This table covers 15 crystals of space group P6_3/mmc. Its columns give the elastic constant C12, volume per atom and elastic constant C13, computed with HSE06 using the unnamed plane-wave code.

```
crystal   C12 (GPa)  volume per atom (Å³)  C13 (GPa)
Ru3Ge        299.65                13.504      215.3
ZnWN2        213.48                 9.761      130.8
CdWN2        188.22                11.134      120.2
MgWN2        178.98                 9.584       92.6
Al3Rh        161.18                15.080       48.1
LuTaN2       150.19                11.525      137.9
YTaN2        147.47                11.920      139.9
Al3Co        141.39                13.628       43.5
SrIrAs       122.34                23.214       38.2
Ta2Al3Ir     119.43                15.204      131.8
Ti2In        113.62                18.258       35.9
Ta2Al3Rh     105.50                15.163      124.4
Ta2Al3Pt      99.62                15.367      119.7
Ta2Al3Ni      80.88                14.589      100.3
Nb2Al3Ni      72.43                14.702       99.6
```

In the table, SrIrAs has the largest volume per atom. That value is 23.214 Å³. At the other end sits MgWN2, with 9.584 Å³. Now compare the elastic constant C12 with the volume per atom. Crystals whose elastic constant C12 is higher mostly have a smaller volume per atom. This is a tendency, not a strict rule.

Compare SrIrAs with Nb2Al3Ni. The elastic constant C12 is 122.34 GPa for SrIrAs and 72.43 GPa for Nb2Al3Ni. The volume per atom is 23.214 Å³ for SrIrAs and 14.702 Å³ for Nb2Al3Ni. So here the trend breaks, since the volume per atom of SrIrAs is larger. Here is another exception. Ta2Al3Ir has the higher elastic constant C12, 119.43 GPa against 80.88 GPa for Ta2Al3Ni. Still, its volume per atom is larger: 15.204 Å³ against 14.589 Å³. 5 of the crystals contain nitrogen. Their average volume per atom comes to 10.785 Å³. The other crystals average 15.871 Å³.